## Calculated density and mean nearest-neighbour distance for crystals of space group I-4m2 that contain arsenic

The table below gives the density and mean nearest-neighbour distance of 15 crystals of space group I-4m2 that contain arsenic, calculated with GFN1-xTB in tblite. One column is not a result of the calculations at all: the mean atomic mass is given by the formula.

| crystal | density (g/cm³) | mean nearest-neighbour distance (Å) | mean atomic mass (u) |
|---|---|---|---|
| Al2Ga3As5 | 4.59 | 2.46 | 64 |
| Ga5As2P3 | 4.26 | 2.45 | 59 |
| Ga3As2P | 4.60 | 2.47 | 65 |
| Al5As4P | 3.58 | 2.40 | 47 |
| Al3As2P | 3.37 | 2.40 | 44 |
| Ga5AsP4 | 3.99 | 2.45 | 55 |
| In5As2P3 | 5.00 | 2.59 | 82 |
| Ga5As3P2 | 4.52 | 2.47 | 64 |
| Al5GaIn2As8 | 4.72 | 2.43 | 65 |
| Al2InAsP2 | 3.70 | 2.41 | 51 |
| Al5SbAs2P2 | 3.52 | 2.40 | 47 |
| Al3Ga4SbAs6 | 4.68 | 2.46 | 67 |
| In5As4P | 5.41 | 2.62 | 90 |
| In3As2P | 5.28 | 2.61 | 88 |
| AlGa4SbAs4 | 4.92 | 2.49 | 73 |

The series Al3As2P 2.40 Å, Ga3As2P 2.47 Å, In3As2P 2.61 Å swaps one element for its heavier neighbour in the same group, and the mean nearest-neighbour distance rises throughout. As a rule, the crystals with a larger mean nearest-neighbour distance also have a higher mean atomic mass, though the rule is not strict. The tendency does not hold everywhere. Take Al2Ga3As5 and Al5GaIn2As8: Al2Ga3As5 has the larger mean nearest-neighbour distance, 2.46 Å against 2.43 Å, but its mean atomic mass of 64 u is lower than the 65 u of Al5GaIn2As8.